Elastic constant C12, elastic constant C13, Young's modulus and mean nearest-neighbour distance in a set of crystals of space group P-3m1

What follows is a table of elastic constant C12, elastic constant C13, Young's modulus and mean nearest-neighbour distance for 14 crystals of space group P-3m1, computed with MACE-MPA-0 in MACE.

| crystal | C12 (GPa) | C13 (GPa) | Young's modulus (GPa) | mean nearest-neighbour distance (Å) |
|---|---|---|---|---|
| ZrHf3Nb2N6 | 189.85 | 216.9 | 306.94 | 2.2392 |
| ZrHf5C2N4 | 166.14 | 175.0 | 398.42 | 2.2692 |
| ZrTa2B3 | 130.49 | 168.0 | 363.58 | 2.3292 |
| Ti2CrN3 | 163.82 | 159.3 | 335.12 | 2.0776 |
| NiRh2 | 170.03 | 148.8 | 311.38 | 2.5940 |
| HfAl2CdO6 | 116.39 | 139.7 | 157.48 | 1.9154 |
| YAl2BiO6 | 130.76 | 139.0 | 173.75 | 1.9616 |
| Hf8Al2C3N3 | 107.51 | 115.5 | 295.33 | 2.3483 |
| Ba3ZrHf2O9 | 92.36 | 99.0 | 232.44 | 2.2785 |
| Ba3Zr2PbO9 | 83.29 | 88.0 | 182.54 | 2.3051 |
| Sr2MgNb2PbO9 | 87.32 | 80.7 | 176.22 | 2.1653 |
| CoCu2Pd3Sn6 | 84.09 | 64.0 | 74.53 | 2.6574 |
| Ca2MgO3 | 73.31 | 55.8 | 185.37 | 2.3052 |
| Mn3CdTe4 | 36.95 | 31.6 | 38.27 | 2.9183 |

Mostly, the crystals with a higher elastic constant C13 also show a higher elastic constant C12. Against the tendency, ZrTa2B3 and NiRh2 stand the other way round in elastic constant C12: ZrTa2B3 has the higher elastic constant C13 (168.0 GPa vs. 148.8 GPa), but an elastic constant C12 of 130.49 GPa, which is lower than 170.03 GPa.